Here are the maximum gap near the Fermi level and distance to the site's neighbours I calculated for 19 point defects in crystals that contain germanium, using r2SCAN as implemented in VASP 6.6.1.

```json
[
  {"crystal": "Zn4Si3GeN8", "crystal structure": "P-4", "defect": "Al-doped, cell of 32 atoms", "max. gap near the Fermi level (eV)": 3.3, "mean distance to neighbours (Å)": 1.921},
  {"crystal": "TiGeO4", "crystal structure": "I4_1/a", "defect": "Zr-doped, cell of 24 atoms", "max. gap near the Fermi level (eV)": 3.0, "mean distance to neighbours (Å)": 2.187},
  {"crystal": "Si2GeN4", "crystal structure": "P2_1/m", "defect": "C-doped, cell of 28 atoms", "max. gap near the Fermi level (eV)": 2.4, "mean distance to neighbours (Å)": 1.814},
  {"crystal": "Si3Ge3N8", "crystal structure": "C2", "defect": "In-doped, cell of 28 atoms", "max. gap near the Fermi level (eV)": 2.4, "mean distance to neighbours (Å)": 2.079},
  {"crystal": "Hf2GeSnO6", "crystal structure": "–", "defect": "Nb-doped, sheet, cell of 30 atoms", "max. gap near the Fermi level (eV)": 2.3, "mean distance to neighbours (Å)": 2.056},
  {"crystal": "SiGe3O8", "crystal structure": "P2/m", "defect": "6.25% Cl", "max. gap near the Fermi level (eV)": 2.0, "mean distance to neighbours (Å)": 2.332},
  {"crystal": "GeSnO4", "crystal structure": "Cmmm", "defect": "25% Ta", "max. gap near the Fermi level (eV)": 1.9, "mean distance to neighbours (Å)": 2.030},
  {"crystal": "GeAs", "crystal structure": "–", "defect": "8.33% Al, sheet", "max. gap near the Fermi level (eV)": 1.7, "mean distance to neighbours (Å)": 2.505},
  {"crystal": "GeC", "crystal structure": "P3m1", "defect": "N-doped, cell of 40 atoms", "max. gap near the Fermi level (eV)": 1.4, "mean distance to neighbours (Å)": 2.022},
  {"crystal": "SiGe2SnO8", "crystal structure": "C2/m", "defect": "12.5% Cl", "max. gap near the Fermi level (eV)": 1.2, "mean distance to neighbours (Å)": 2.484},
  {"crystal": "GeBiSbTe4", "crystal structure": "–", "defect": "Pb-doped, sheet, cell of 28 atoms", "max. gap near the Fermi level (eV)": 1.0, "mean distance to neighbours (Å)": 3.201},
  {"crystal": "GeSnSe2S2", "crystal structure": "–", "defect": "25% Ga, sheet", "max. gap near the Fermi level (eV)": 0.7, "mean distance to neighbours (Å)": 2.562},
  {"crystal": "Si7Ge", "crystal structure": "Amm2", "defect": "As-doped, cell of 32 atoms", "max. gap near the Fermi level (eV)": 0.6, "mean distance to neighbours (Å)": 2.424},
  {"crystal": "Si5Ge6Sn", "crystal structure": "Pm", "defect": "Al-doped, cell of 24 atoms", "max. gap near the Fermi level (eV)": 0.5, "mean distance to neighbours (Å)": 2.451},
  {"crystal": "GeSn2Te2Se", "crystal structure": "P3m1", "defect": "Tl-doped, cell of 24 atoms", "max. gap near the Fermi level (eV)": 0.4, "mean distance to neighbours (Å)": 3.091},
  {"crystal": "GeSb2Te2S2", "crystal structure": "–", "defect": "12.5% Sn, sheet", "max. gap near the Fermi level (eV)": 0.4, "mean distance to neighbours (Å)": 2.721},
  {"crystal": "Mg2Ge", "crystal structure": "antifluorite", "defect": "Sn-doped, cell of 48 atoms", "max. gap near the Fermi level (eV)": 0.4, "mean distance to neighbours (Å)": 2.847},
  {"crystal": "Ge2SeS3", "crystal structure": "–", "defect": "16.7% P, sheet", "max. gap near the Fermi level (eV)": 0.3, "mean distance to neighbours (Å)": 2.398},
  {"crystal": "SiGe", "crystal structure": "Imm2", "defect": "Bi-doped, cell of 32 atoms", "max. gap near the Fermi level (eV)": 0.2, "mean distance to neighbours (Å)": 2.643}
]
```

The distance to the site's neighbours tends to move opposite to the maximum gap near the Fermi level, in the sense that crystals whose maximum gap near the Fermi level is larger mostly have a smaller distance to the site's neighbours. Not every pair fits, though. Pb-doped GeBiSbTe4 has a maximum gap near the Fermi level of 1.0 eV and Ge2SeS3 with 16.7% P one of 0.3 eV, so Pb-doped GeBiSbTe4 is the one with the larger maximum gap near the Fermi level, and still its distance to the site's neighbours of 3.201 Å is larger than the 2.398 Å of Ge2SeS3 with 16.7% P. Zr-doped TiGeO4 and N-doped GeC go against it too, since Zr-doped TiGeO4 has the larger maximum gap near the Fermi level (3.0 eV against 1.4 eV) and yet its distance to the site's neighbours is larger than that of N-doped GeC (2.187 Å against 2.022 Å). Of all the crystals in the table, Al-doped Zn4Si3GeN8 has the largest maximum gap near the Fermi level, at 3.3 eV, while Bi-doped SiGe has the smallest, at 0.2 eV. The mean maximum gap near the Fermi level is 2.7 eV for the 3 crystals that contain nitrogen and 1.1 eV for all the others.